## Outward shift of the neighbours and maximum shift of a host atom in point defects in crystals that contain niobium, calculated values

We tabulate the outward shift of the neighbours and maximum shift of a host atom for 9 point defects in crystals that contain niobium. Every entry was calculated. The method is PBEsol, and the program is VASP.

```
crystal    crystal structure                                               defect  mean outward shift of neighbours (Å)  max. shift of a host atom (Å)
TaNb3P4                   Cm    Ta-on-Nb antisite (site 2 of 3), cell of 24 atoms                                  0.00                           0.00
Nb2MoN3                P-6m2                  Nb-on-Mo antisite, cell of 24 atoms                                  0.01                           0.01
Ta3Nb2CN4               P3m1            N vacancy (site 4 of 4), cell of 39 atoms                                  0.02                           0.02
Ba2HfNbO6             P4/mmm  O vacancy (next to 1 Hf and 1 Nb), cell of 29 atoms                                  0.01                           0.04
NbP                   I4_1md                          P vacancy, cell of 35 atoms                                  0.01                           0.05
TaNbP2                    Cm           Nb vacancy (site 2 of 3), cell of 35 atoms                                 -0.05                           0.09
Nb6C5N                 P-31m            C vacancy (site 1 of 3), cell of 35 atoms                                  0.06                           0.11
TaNbIn2N4              P-6m2                         In vacancy, cell of 31 atoms                                  0.11                           0.12
MgTaNbO6              P4_2nm            O vacancy (site 2 of 3), cell of 35 atoms                                  0.25                           0.30
```

The outward shift of the neighbours ranges from -0.05 Å to 0.25 Å. The low end is the Nb vacancy in TaNbP2. The high end is the O vacancy in MgTaNbO6. The outward shift of the neighbours mostly grows with the maximum shift of a host atom. A few crystals may break this pattern. The Nb vacancy in TaNbP2 and the Nb-on-Mo antisite in Nb2MoN3 go against this tendency. The Nb vacancy in TaNbP2 has the larger maximum shift of a host atom, 0.09 Å against 0.01 Å. Yet its outward shift of the neighbours is smaller, -0.05 Å against 0.01 Å. The 3 crystals that contain phosphorus have a mean outward shift of the neighbours of -0.01 Å. The remaining crystals average 0.08 Å.